For this part of the report, 9 crystals that contain sulfur were calculated with PBE+D3 in GPAW, and their band gaps are given in the table. The atomic positions and cell shapes came from an earlier relaxation with PBE+D3(BJ). The mean atomic mass followed from the formula and was therefore not one of the calculated results.

```
crystal     structure  band gap (eV)  mean atomic mass (u)
SnSeS              Cm          0.757                 76.58
Bi2Sb2TeS5         Cm          0.334                 94.94
In2SeS            P-1          0.717                 85.17
Bi2Sb2Se5S         Pm          0.199                108.84
In2SeS           P2/m          0.517                 85.17
CdSnS3            R3m          0.000                 65.46
BiSCl            Pnma          1.803                 92.16
Sb2S3            Pnma          1.230                 67.94
GaInS2          P-6m2          1.010                 62.17
```

Within this set of crystals, mean atomic mass and band gap showed no clear connection. Of all the crystals in the table, BiSCl had the largest band gap (1.803 eV), and CdSnS3 had the smallest band gap (0.000 eV).

It was expected that the PBE+D3 band gaps would be smaller than measured values, as is usually the case.